This entry lists 12 crystals of space group C2/c together with their volume per atom, band gap and density, which I obtained from PBE calculations in VASP 6.6.1. The mean atomic mass is determined by the formula and is not a computed result.

\begin{tabular}{lrrrr}
\hline
crystal & volume per atom (Å³) & band gap (eV) & mean atomic mass (u) & density (g/cm³) \\
\hline
K2GeO3 & 19.99 & 2.562 & 33 & 2.753 \\
ZnP2O6 & 11.98 & 4.647 & 25 & 3.438 \\
NaGaSi2O6 & 10.92 & 4.153 & 24 & 3.724 \\
NiP2 & 14.88 & 0.350 & 40 & 4.487 \\
Li6Hf2Se7 & 21.61 & 1.561 & 63 & 4.874 \\
TiGa2O5 & 10.53 & 2.311 & 33 & 5.269 \\
TiSiGe & 15.16 & 0.000 & 50 & 5.426 \\
AuAsO4 & 16.65 & 1.792 & 56 & 5.583 \\
ScAuO3 & 13.35 & 1.048 & 58 & 7.210 \\
Hg2As3I & 28.51 & 0.630 & 125 & 7.307 \\
Ni4B3 & 8.55 & 0.000 & 38 & 7.413 \\
Pb3TeSe2 & 31.83 & 0.532 & 151 & 7.886 \\
\hline
\end{tabular}

I see the band gap and the density moving in opposite directions in most cases: a crystal with a larger band gap usually has a lower density. An exception I find is AuAsO4, whose band gap (1.792 eV) is larger than that of NiP2 (0.350 eV) while its density (5.583 g/cm³) is higher than that of NiP2 (4.487 g/cm³). A further exception appears when I compare Hg2As3I with TiSiGe. Hg2As3I has the larger band gap of the two, 0.630 eV against 0.000 eV, yet the density of Hg2As3I is higher, with 7.307 g/cm³ against 5.426 g/cm³ for TiSiGe. Mean band gap: 2.752 eV over the 6 crystals that contain oxygen, 0.512 eV over the rest. Volumes from PBE are usually a little larger than measured, so the densities are a little too low.